## A table of band gap, electron affinity, energy above the bulk and mean nearest-neighbour distance for single layers

Each row is one of 9 single layers, and the columns give its band gap, electron affinity, energy above the bulk and mean nearest-neighbour distance as calculated with rVV10 using VASP.

| crystal | band gap (eV) | electron affinity (eV) | energy above the bulk (J/m²) | mean nearest-neighbour distance (Å) |
|---|---|---|---|---|
| Hf2SeS3 | 0.947 | 5.202 | 0.369 | 2.5859 |
| WMoSe4 | 1.407 | 3.928 | 0.458 | 2.5739 |
| MoSe2 | 1.397 | 4.054 | 0.456 | 2.5726 |
| HfS2 | 1.338 | 5.199 | 0.374 | 2.5680 |
| SbSe2 | 1.018 | 4.232 | 0.461 | 2.5598 |
| Sc2CCl2 | 0.893 | 5.191 | 0.309 | 2.4511 |
| SiS2 | 1.347 | 5.245 | 0.376 | 2.3367 |
| SbS2 | 1.300 | 3.604 | 0.562 | 2.3263 |
| SiS | 0.429 | 4.710 | 0.321 | 2.1766 |

Where the energy above the bulk is higher, the electron affinity is usually smaller. An exception is SiS2: its energy above the bulk is higher than that of Sc2CCl2 (0.376 J/m² against 0.309 J/m²), yet its electron affinity is larger (5.245 eV against 5.191 eV). HfS2 is another exception: its energy above the bulk is higher than that of SiS (0.374 J/m² against 0.321 J/m²), yet its electron affinity is larger (5.199 eV against 4.710 eV). SbS2 has the highest energy above the bulk, 0.562 J/m², and Sc2CCl2 the lowest, 0.309 J/m².